Computed mean nearest-neighbour distance, longitudinal speed of sound and bulk modulus across crystals of space group Pm-3m

Below are the mean nearest-neighbour distance, longitudinal speed of sound and bulk modulus of 8 crystals of space group Pm-3m. All values come from SevenNet-0 calculations run in SevenNet.

| crystal | mean nearest-neighbour distance (Å) | longitudinal speed of sound (km/s) | bulk modulus (GPa) |
|---|---|---|---|
| Ca3GeAs | 2.9883 | 4.4 | 31.4 |
| Sc3TiN4 | 2.2241 | 8.7 | 207.1 |
| ScAl3N4 | 2.1025 | 11.4 | 300.5 |
| NaLi3I4 | 3.0813 | 2.7 | 16.6 |
| ScGa3N4 | 2.1768 | 7.9 | 221.7 |
| TaNb3C4 | 2.2495 | 7.2 | 303.2 |
| Al4AsP3 | 2.5671 | 7.5 | 112.5 |
| Ga3AlN4 | 2.1095 | 8.2 | 287.2 |

Crystals with a larger mean nearest-neighbour distance mostly have a lower longitudinal speed of sound, though not in every case. The trend does not hold for Sc3TiN4 and ScGa3N4. Although Sc3TiN4 has the larger mean nearest-neighbour distance (2.2241 Å against 2.1768 Å), its longitudinal speed of sound is higher: 8.7 km/s against 7.9 km/s.

For the rest of the table the mean longitudinal speed of sound is 5.5 km/s, whereas the 4 crystals that contain nitrogen average 9.1 km/s. Among these crystals, ScAl3N4 has the highest longitudinal speed of sound (11.4 km/s) and NaLi3I4 the lowest (2.7 km/s).